Computed lattice parameter c and volume per atom of crystals of the NiAs type

The table gives lattice parameter c and volume per atom of 13 crystals of the NiAs type. These are calculated values, obtained with PW91 in GPAW. Note on the mass column: it is taken from the formula and was not calculated.

```
crystal,mean atomic mass (u),c (Å),volume per atom (Å³)
ScTe,86,6.966,25.60
GaSe,74,6.754,21.44
GeSn,96,6.893,25.04
CuSn,91,5.087,19.36
NiSb,90,5.168,17.59
ZrN,53,5.483,12.04
AlCu,45,5.022,15.57
GaN,42,5.118,10.07
NiTe,93,5.288,18.51
ZnSe,72,6.171,19.40
ZrC,52,5.265,12.97
LuTe,151,7.684,27.59
YTe,108,7.615,29.51
```

The volume per atom ranges from 10.07 Å³ for GaN to 29.51 Å³ for YTe. In most cases, a larger volume per atom goes with a larger lattice parameter c. Compare CuSn and ZrN. Volume per atom: 19.36 Å³ and 12.04 Å³. Lattice parameter c: 5.087 Å and 5.483 Å. So CuSn has the larger volume per atom but the smaller lattice parameter c. Grouped by whether they contain tellurium: mean volume per atom is 25.30 Å³ for the 4 that do and 17.05 Å³ for those that do not.